I ran optB88-vdW calculations in VASP 6.6.1 on 6 crystals of two elements, and the table below collects their Drude plasma energy, product of resistivity and mean free path and volume per atom.

```
crystal  structure  Drude plasma energy (eV)  resistivity × mean free path (×10⁻¹⁶ Ω m²)  volume per atom (Å³)
MgAu     CsCl type                      8.78                                        8.79                17.821
MgAg     CsCl type                      8.48                                        9.20                18.167
TaMo     CsCl type                      8.00                                        6.77                16.825
NbIr        P4/mmm                      7.75                                        5.83                16.085
WMo      CsCl type                      7.50                                        6.97                15.988
FeRh     CsCl type                      5.92                                        6.66                13.500
```

- I find the largest volume per atom for MgAg (18.167 Å³) and the smallest for FeRh (13.500 Å³).
- On the whole, the Drude plasma energy follows the volume per atom: a larger volume per atom mostly comes with a higher Drude plasma energy.
- Compare MgAg with MgAu: MgAg has the larger volume per atom (18.167 Å³ versus 17.821 Å³), but a Drude plasma energy (8.48 eV) that is lower than that of MgAu (8.78 eV).